# Calculated maximum shift of a host atom, maximum gap near the Fermi level and defect formation energy of oxygen interstitials

The table lists the maximum shift of a host atom, maximum gap near the Fermi level and defect formation energy of 11 oxygen interstitials, as calculated with PBE in VASP.

```
crystal    crystal structure                            defect  max. shift of a host atom (Å)  max. gap near the Fermi level (eV)  defect formation energy (eV)
MgO              zinc blende  O interstitial, cell of 33 atoms                          0.776                                 3.0                         1.429
SiO2                P4_12_12  O interstitial, cell of 25 atoms                          0.860                                 4.4                         1.880
AgCl               rock salt  O interstitial, cell of 33 atoms                          0.717                                 0.9                         1.265
HfTiO4               P-42_1m  O interstitial, cell of 25 atoms                          0.943                                 2.6                         1.433
LiTaO3                   R3c  O interstitial, cell of 41 atoms                          0.783                                 3.2                         1.809
ZnCdTe2                 P3m1  O interstitial, cell of 37 atoms                          0.537                                 0.7                        −0.538
TeO2                P4_32_12  O interstitial, cell of 25 atoms                          0.331                                 2.0                         2.873
TiO2                    Pnma  O interstitial, cell of 25 atoms                          0.656                                 2.3                         5.581
HfWO5                   Pmma  O interstitial, cell of 29 atoms                          0.372                                 0.3                         1.075
Sc3In2N5                C2/m  O interstitial, cell of 31 atoms                          0.571                                 1.5                         0.802
Sc2AlInO6                 R3  O interstitial, cell of 41 atoms                          0.644                                 3.2                         1.999
```

The maximum shift of a host atom is largest for the O interstitial in HfTiO4 and smallest for the O interstitial in TeO2, with values of 0.943 Å and 0.331 Å respectively. Crystals with a larger maximum shift of a host atom mostly have a larger maximum gap near the Fermi level as well. An exception is seen for the O interstitial in HfTiO4 and the O interstitial in Sc2AlInO6: the O interstitial in HfTiO4 has the larger maximum shift of a host atom of the two (0.943 Å against 0.644 Å), yet its maximum gap near the Fermi level is smaller (2.6 eV against 3.2 eV).

Defect energies are given for neutral defects, with atoms exchanged with the pure elements.